Crystals of space group R-3m: calculated minimum optical phonon frequency, volume per atom, elastic constant C12 and elastic constant C13

Listed below are the calculated minimum optical phonon frequency, volume per atom, elastic constant C12 and elastic constant C13 of 15 crystals of space group R-3m. The calculations were done with MACE-MPA-0 in MACE 0.3.16.

```
crystal,min. optical phonon at Γ (cm⁻¹),volume per atom (Å³),C12 (GPa),C13 (GPa)
MgPtO2,142.22,11.8,72.63,51
SrCaO2,130.75,15.8,52.98,50
Fe2Co4SiSb,98.42,12.1,152.54,125
Ti2V2WC5,88.11,9.7,192.20,226
Zr2HfNbO8,77.79,11.1,162.92,223
SrMgTe2,74.28,31.7,28.55,25
Li4AlCu2Ag,59.49,14.3,33.62,17
LiAg3O2,58.40,17.2,60.26,53
Nb3Sb2,47.36,20.9,117.47,97
MgGa2Sb2,45.39,27.1,26.87,29
Fe4Co3,37.79,11.7,107.59,68
CaLi4HgSn2,26.82,21.0,12.69,11
CoPdPt2Si8,-35.32,15.5,122.54,139
Al2CoB6,-76.65,8.1,208.69,127
Zr2Hf2GeO10,-121.67,10.8,157.37,198
```

For these crystals, the elastic constant C13 and the minimum optical phonon frequency appear to vary independently of each other. Although the elastic constant C13 of Fe2Co4SiSb (125 GPa) is close to that of Al2CoB6 (127 GPa), the two differ clearly in minimum optical phonon frequency, with 98.42 cm⁻¹ and -76.65 cm⁻¹. The minimum optical phonon frequency ranges from -121.67 cm⁻¹ for Zr2Hf2GeO10 to 142.22 cm⁻¹ for MgPtO2. Readers new to phonon tables should keep in mind that a negative entry does not describe a real vibration. It stands for an imaginary frequency, and its presence shows that the structure is not stable in the form given.